Here we look at 6 crystals that contain aluminium. Their densities of states near the Fermi level were calculated in VASP with AM05, and the table below shows the results. The crystal structures used here had been relaxed beforehand with PBEsol. The mean atomic mass in the table is not a result of the calculations, since it follows directly from the chemical formula.

| crystal | DOS within 0.2 eV of the Fermi level (states/eV per atom) | mean atomic mass (u) |
|---|---|---|
| Hf2AlB2 (Cmmm) | 0.3 | 81.12 |
| CaAlCuSb2 (P3m1) | 0.1 | 74.83 |
| AlNi3 (Cu3Au type) | 0.9 | 50.77 |
| Al5Ru (Amm2) | 0.4 | 39.33 |
| Al3GaS4 (I-42m) | 0.1 | 34.86 |
| TiAl2 (Cmmm) | 0.4 | 33.94 |

Knowing the mean atomic mass of a crystal here tells you little about its density of states near the Fermi level, since the two show no clear connection.